For each of 19 crystals of three elements, density and volume per atom are given. These were obtained with vdW-DF-cx, run in SIESTA.

```
crystal,structure,density (g/cm³),volume per atom (Å³)
TaNbSe5,Cmcm,4.1,39.062
Ca2MgSe3,Cc,2.9,32.199
GaInSe2,P3m1,5.1,27.775
ZnPbS2,R3m,5.3,26.332
PdRuSn8,I-4c2,8.0,23.887
InAu2Sb,P-6m2,11.4,22.881
Sc2AlAs3,P-6m2,4.7,20.179
MnPtSb,half-Heusler,10.4,19.804
ReSeS,P-3m1,8.9,18.397
LaIrSi3,I4mm,7.6,18.091
Li2CuBi,Heusler,7.1,16.716
TaNbP2,P4/mmm,8.7,16.052
CoRe6Mo,P-6m2,18.5,14.247
Ta2MoO8,Cmmm,6.4,13.857
ReWO6,P4/mmm,7.1,13.532
Zn2Sn3O5,R-3m,7.0,13.519
PbTiO3,cubic perovskite,8.2,12.223
CaH2O2,P-3m1,2.3,10.584
ScHO2,Cmc2_1,3.1,10.277
```

In this table, the density does not follow the volume per atom in any clear way. Densities are obtained by dividing the mean atomic mass (in u) by the volume per atom (in Å³) and multiplying by 1.6605, which gives g/cm³.